Calculated mean nearest-neighbour distance and band gap of crystals that contain yttrium

The table below lists the mean nearest-neighbour distance and band gap of 12 crystals that contain yttrium. All values were calculated with PBEsol in VASP.

\begin{tabular}{lrr}
\hline
crystal & mean nearest-neighbour distance (Å) & band gap (eV) \\
\hline
YAl2Ni (Cmcm) & 2.53 & 0.0 \\
La3YC (Pm-3m) & 2.84 & 0.0 \\
YIr2Si2 (P4/nmm) & 2.53 & 0.0 \\
YAlGe (I4\_1md) & 2.64 & 0.0 \\
Ca2Y2Sb2C (P-6m2) & 2.74 & 0.0 \\
Y2Mg3In3 (P-6m2) & 3.00 & 0.0 \\
YNi (Pnma) & 2.66 & 0.0 \\
Y2Sc2AlInP6 (P2/m) & 2.67 & 0.0 \\
Y2Sc6AlInN10 (Pm) & 2.23 & 0.3 \\
YSc2GaN4 (R3m) & 2.23 & 0.4 \\
Y2GaIn2N5 (R-3m) & 2.31 & 1.2 \\
LuYAl2O6 (Fm-3m) & 1.98 & 2.9 \\
\hline
\end{tabular}

The band gap and the mean nearest-neighbour distance tend to move in opposite directions here: a larger band gap usually comes with a smaller mean nearest-neighbour distance. The trend does not hold for Y2GaIn2N5 and Y2Sc6AlInN10. The band gap is 1.2 eV for Y2GaIn2N5 and 0.3 eV for Y2Sc6AlInN10, while the mean nearest-neighbour distance is 2.31 Å and 2.23 Å respectively, so the mean nearest-neighbour distance of Y2GaIn2N5 is larger. Looking at the mean nearest-neighbour distance column, the largest value is 3.00 Å for Y2Mg3In3 and the smallest is 1.98 Å for LuYAl2O6.

Keep in mind that these calculations say nothing about whether each crystal can be made. Some of them are known only from calculations.